Computed maximum atomic spin moments for crystals that contain vanadium

For 8 crystals that contain vanadium we calculated the maximum atomic spin moments with PBEsol, using GPAW. The results are collected in the table below. The structures used here were first relaxed with LDA. The tabulated values were then calculated on those fixed structures. Do not count the mean atomic mass among the computed results. It is fixed by the formula.

```
crystal	structure	mean atomic mass (u)	max. spin moment of an atom (μB)
VOF	R-3m	28.65	1.9
VOF	P2_1/c	28.65	1.9
VOF	Pnma	28.65	1.8
VOF	R-3	28.65	1.8
NbVO4	P-4m2	34.64	1.6
TaNbV2O8	C2/m	41.98	1.5
VIr3O8	C2/m	62.97	0.6
VCu2BrN2	P-6m2	47.66	0.4
```

In most rows, a higher mean atomic mass is paired with a smaller maximum atomic spin moment. Treat this as a tendency, not a rule. When VIr3O8 and VCu2BrN2 are compared, the tendency is reversed: VIr3O8 has the higher mean atomic mass, 62.97 u against 47.66 u, yet its maximum atomic spin moment is larger, 0.6 μB against 0.4 μB. For the 4 crystals that contain fluorine, the mean maximum atomic spin moment comes to 1.9 μB. For all others it comes to 1.0 μB.